**Electron affinity, ionisation energy and band gap of films that contain mercury**

The electron affinity, ionisation energy and band gap shown below were computed for 9 films that contain mercury using HSE06 in VASP. All calculations start from crystal structures that were first relaxed with PBEsol.

```
crystal           crystal structure                    film  electron affinity (eV)  ionisation energy (eV)  band gap (eV)
Hg2SeS(11-20)                  P3m1                   4.3 Å                     3.8                     6.1            2.3
CdHgTeSe(11-20)                 R3m                   6.7 Å                     4.1                     5.7            1.7
HgCdTe2(11-20)                  R3m                   9.2 Å                     3.9                     5.5            1.6
Zn3CdHgS5(11-20)                R3m                   5.9 Å                     3.7                     6.5            2.8
Zn3Hg3Se4S2(100)                  –  11 Å, S at the surface                     4.4                     6.2            1.9
Hg2TeS(11-20)                  P3m1                   8.8 Å                     4.2                     5.8            1.5
CdHg2Se3(11-20)                P3m1                   8.7 Å                     4.4                     5.9            1.6
ZnCdHgSe3(11-20)               P3m1                   6.3 Å                     3.9                     6.1            2.2
Zn3Hg2SeS4(010)                Imm2                   7.9 Å                     3.9                     5.8            1.9
```

In most cases, a crystal with a higher ionisation energy than another also has a larger band gap. Among the departures from this tendency is Zn3Hg3Se4S2(100). Its ionisation energy of 6.2 eV exceeds the 6.1 eV of Hg2SeS(11-20), whereas its band gap (1.9 eV) is smaller than the 2.3 eV found for Hg2SeS(11-20).

Among these crystals, Zn3CdHgS5(11-20) has the largest band gap, at 2.8 eV, while Hg2TeS(11-20) has the smallest, at 1.5 eV. Averaged over the 3 crystals that contain tellurium, the band gap is 1.6 eV, while the remaining crystals average 2.1 eV.